Calculations with PBE+D3(BJ) in VASP provide the density, mean nearest-neighbour distance and formation energy of the 13 crystals that contain phosphorus compiled below. The mean atomic mass is not a result of the calculations but follows directly from the chemical formula.

<table>
<tr><th>crystal</th><th>structure</th><th>density (g/cm³)</th><th>mean nearest-neighbour distance (Å)</th><th>formation energy (eV/atom)</th><th>mean atomic mass (u)</th></tr>
<tr><td>GePbP2</td><td>P3m1</td><td>5.285</td><td>2.4169</td><td>0.145</td><td>85.4</td></tr>
<tr><td>ScCuPCl</td><td>R3m</td><td>3.444</td><td>2.3710</td><td>−0.715</td><td>43.7</td></tr>
<tr><td>B3PN2</td><td>Amm2</td><td>2.291</td><td>1.5641</td><td>−0.275</td><td>15.2</td></tr>
<tr><td>LiP2HO6</td><td>R32</td><td>4.068</td><td>1.6437</td><td>−1.559</td><td>16.6</td></tr>
<tr><td>SbAsPN</td><td>P3m1</td><td>4.957</td><td>2.2927</td><td>0.626</td><td>60.4</td></tr>
<tr><td>NbWP2Cl2</td><td>P-6m2</td><td>6.573</td><td>2.5515</td><td>−0.059</td><td>68.3</td></tr>
<tr><td>VAgP2Se6</td><td>C2</td><td>5.132</td><td>2.3107</td><td>−0.229</td><td>69.5</td></tr>
<tr><td>ScNbP2Br2</td><td>Pm</td><td>4.383</td><td>2.5118</td><td>−0.909</td><td>59.9</td></tr>
<tr><td>CuPH2O2</td><td>C2/m</td><td>3.116</td><td>1.5726</td><td>−0.723</td><td>21.4</td></tr>
<tr><td>CuP2HO6</td><td>R32</td><td>4.973</td><td>1.7045</td><td>−1.008</td><td>22.2</td></tr>
<tr><td>AlB7P4N4</td><td>Pmm2</td><td>2.396</td><td>1.5958</td><td>−0.399</td><td>17.7</td></tr>
<tr><td>InB5PN5</td><td>Amm2</td><td>3.405</td><td>1.5239</td><td>−0.410</td><td>22.5</td></tr>
<tr><td>BP</td><td>WC type</td><td>3.464</td><td>2.1577</td><td>0.792</td><td>20.9</td></tr>
</table>

Among the entries, the largest mean nearest-neighbour distance belongs to NbWP2Cl2, at 2.5515 Å, and the smallest to InB5PN5, at 1.5239 Å. For the majority of entries, a higher density is accompanied by a larger mean nearest-neighbour distance. CuP2HO6 and ScCuPCl run counter to this trend. The density is 4.973 g/cm³ for CuP2HO6 and 3.444 g/cm³ for ScCuPCl, whereas the mean nearest-neighbour distance is 1.7045 Å and 2.3710 Å, so that the mean nearest-neighbour distance of CuP2HO6 is smaller despite its higher density. Although the density of InB5PN5 (3.405 g/cm³) is close to that of BP (3.464 g/cm³), the mean nearest-neighbour distance is 1.5239 Å for InB5PN5 and 2.1577 Å for BP. The calculations say nothing about whether all of these crystals can be made, and some of them exist only on paper.